Crystals of space group P2/m compared by minimum optical phonon frequency, density and maximum zone-centre phonon frequency without LO shift

Below are 9 crystals of space group P2/m with their minimum optical phonon frequency, density and maximum zone-centre phonon frequency without LO shift, each calculated with PET-OMat-S+D3(BJ) using UPET.

```
crystal      min. optical phonon at Γ (cm⁻¹)  density (g/cm³)  max. phonon at Γ, no LO shift (cm⁻¹)
GeSnS4                                 83.83              4.1                                   364
ZrSnS4                                 50.24              4.2                                   332
CaCdBr4                                46.48              4.3                                   224
MgScSe2I                             -104.26              4.4                                   291
TaPBr8                                -91.56              4.9                                   258
TaSbBr8                               -37.12              5.0                                   248
SnPbI4                                 28.53              5.6                                   127
Bi2Sb2Te5Se                            42.30              7.2                                   160
HfPtSe4                               -59.24              8.4                                   224
```

HfPtSe4 has the highest density in the table (8.4 g/cm³), and GeSnS4 has the lowest (4.1 g/cm³). Where the maximum zone-centre phonon frequency without LO shift is higher, the density is mostly lower. Compare TaPBr8 and CaCdBr4: the maximum zone-centre phonon frequency without LO shift is 258 cm⁻¹ against 224 cm⁻¹, the density 4.9 g/cm³ against 4.3 g/cm³, so TaPBr8 combines a higher maximum zone-centre phonon frequency without LO shift with a density that is higher. HfPtSe4 and SnPbI4 also deviate. The maximum zone-centre phonon frequency without LO shift of HfPtSe4 is higher (224 cm⁻¹ against 127 cm⁻¹), but its density, 8.4 g/cm³, is higher than the 5.6 g/cm³ of SnPbI4. Mean density: 6.7 g/cm³ for the 3 crystals that contain selenium, 4.7 g/cm³ for the rest.

Where the table shows a negative phonon frequency, the mode is imaginary and the structure is not stable in this form.